**Formation energy, minimum direct gap and effective electron mass for a set of crystals of space group Pmc2_1**

Below are the formation energy, minimum direct gap and effective electron mass of 9 crystals of space group Pmc2_1. All values come from r2SCAN calculations run in VASP.

| crystal | formation energy (eV/atom) | minimum direct gap (eV) | electron mass (mₑ) |
|---|---|---|---|
| HgSnH2O4 | -1.141 | 0.7 | 0.25 |
| HgGeH2O4 | -1.089 | 0.8 | 0.25 |
| TiSiC2 | -0.280 | 0.9 | 0.95 |
| NaInSnO4 | -1.900 | 2.4 | 0.27 |
| MgZnSe2 | -1.145 | 2.5 | 0.18 |
| MgZnO2 | -2.299 | 2.7 | 0.30 |
| LiInSnO4 | -1.975 | 2.7 | 0.30 |
| MgAlNO | -2.233 | 3.9 | 0.32 |
| SrCaC2O6 | -2.473 | 5.5 | 1.02 |

The minimum direct gap is largest for SrCaC2O6 (5.5 eV) and smallest for HgSnH2O4 (0.7 eV). Broadly speaking, the crystals whose minimum direct gap is larger are the ones whose formation energy is lower. For TiSiC2 against HgSnH2O4 it works the other way: the larger minimum direct gap belongs to TiSiC2 (0.9 eV against 0.7 eV), but the formation energy of TiSiC2 is higher (-0.280 eV/atom against -1.141 eV/atom).